**Data: density and volume per atom of crystals that contain sulfur**

The following 7 crystals that contain sulfur are listed with their density and volume per atom, as calculated in VASP 6.6.1 with AM05. The mean atomic mass is not a calculated result. It follows from the formula.

\begin{tabular}{lrrrr}
\hline
crystal & structure & density (g/cm³) & volume per atom (Å³) & mean atomic mass (u) \\
\hline
HgS & zinc blende & 7.496 & 25.77 & 116.3 \\
VS2 & CdI2 type & 3.742 & 17.02 & 38.4 \\
PbS & Cmcm & 7.703 & 25.79 & 119.6 \\
ZnS & P6\_3mc & 4.170 & 19.40 & 48.7 \\
ZnS & wurtzite & 4.168 & 19.41 & 48.7 \\
ZrS & rock salt & 5.955 & 17.19 & 61.6 \\
CdS & wurtzite & 4.781 & 25.09 & 72.2 \\
\hline
\end{tabular}

In most cases, the higher the mean atomic mass, the larger the volume per atom. ZrS and ZnS (wurtzite) depart from this. The mean atomic mass of ZrS is higher (61.6 u against 48.7 u), but its volume per atom is smaller (17.19 Å³ against 19.41 Å³). The largest volume per atom belongs to PbS, at 25.79 Å³. The smallest belongs to VS2, at 17.02 Å³.